Below, 11 films that contain oxygen are listed together with their ionisation energy, minimum direct gap and electron affinity. All values were computed in GPAW with HSE06@PBE. Prior to these calculations, all structures were relaxed with r2SCAN.

```
crystal        crystal structure    film  ionisation energy (eV)  minimum direct gap (eV)  electron affinity (eV)
SiGeO4(010)                 Cmmm   6.1 Å                    9.31                     4.51                    4.79
ZnSnO3(0001)                 R-3  14.0 Å                    8.17                     3.64                    4.54
SiO2(110)                 C222_1   4.4 Å                    9.73                     7.47                    2.27
YNbO4(010)                  C2/c   5.5 Å                    8.33                     5.95                    2.38
MgTaNbO6(100)            P-42_1m   7.1 Å                    9.11                     4.89                    4.28
HfO2(100)                 Pca2_1   5.2 Å                    8.62                     5.94                    2.68
Li2SO4(100)               P2_1/c   8.1 Å                    8.47                     7.58                    0.90
GaAgO2(11-20)               R-3m   4.5 Å                    6.32                     2.11                    4.21
LiInO2(110)             I4_1/amd   6.1 Å                    6.67                     3.12                    3.56
BSbO4(100)                   I-4  12.0 Å                    7.70                     4.44                    3.54
Al2O3(11-20)                 R3m   9.1 Å                    7.99                     5.29                    2.83
```

SiO2(110) and GaAgO2(11-20) mark the two ends of the ionisation energy range, at 9.73 eV and 6.32 eV respectively. A larger minimum direct gap is, for most entries, accompanied by a higher ionisation energy. One exception concerns YNbO4(010) and SiGeO4(010). The minimum direct gap is larger for YNbO4(010) (5.95 eV) than for SiGeO4(010) (4.51 eV), whereas the ionisation energy is lower for YNbO4(010) (8.33 eV) than for SiGeO4(010) (9.31 eV). The comparison of Li2SO4(100) with MgTaNbO6(100) also departs from the trend. Although the minimum direct gap of Li2SO4(100) is larger (7.58 eV compared with 4.89 eV), its ionisation energy of 8.47 eV is lower than the 9.11 eV found for MgTaNbO6(100).